## Minimum direct gap and volume per atom of crystals that contain germanium

For 8 crystals that contain germanium the minimum direct gap and volume per atom were computed with r2SCAN, using the unnamed code, and the results are listed below.

| crystal | minimum direct gap (eV) | volume per atom (Å³) |
|---|---|---|
| GeS2 (P6_222) | 1.3 | 29.178 |
| CdAg2GeSe4 (I-42m) | 0.3 | 26.447 |
| ZrHfGe2O6 (Pmm2) | 2.2 | 13.867 |
| GeO2 (P3_221) | 4.3 | 13.587 |
| GeO2 (P3_121) | 4.3 | 13.587 |
| SrGeO3 (R32) | 2.3 | 12.679 |
| Cd2GeSnO6 (R3) | 1.6 | 11.281 |
| Si5GeN8 (Pm) | 4.8 | 10.703 |

At the top end of the minimum direct gap column sits Si5GeN8 with 4.8 eV. At the bottom end sits CdAg2GeSe4 with 0.3 eV. In most cases, a crystal whose minimum direct gap is larger has a volume per atom that is smaller. An example that does not fit is GeO2 (P3_221) against Cd2GeSnO6: 4.3 eV against 1.6 eV in minimum direct gap, but 13.587 Å³ against 11.281 Å³ in volume per atom, so the volume per atom of GeO2 (P3_221) is larger.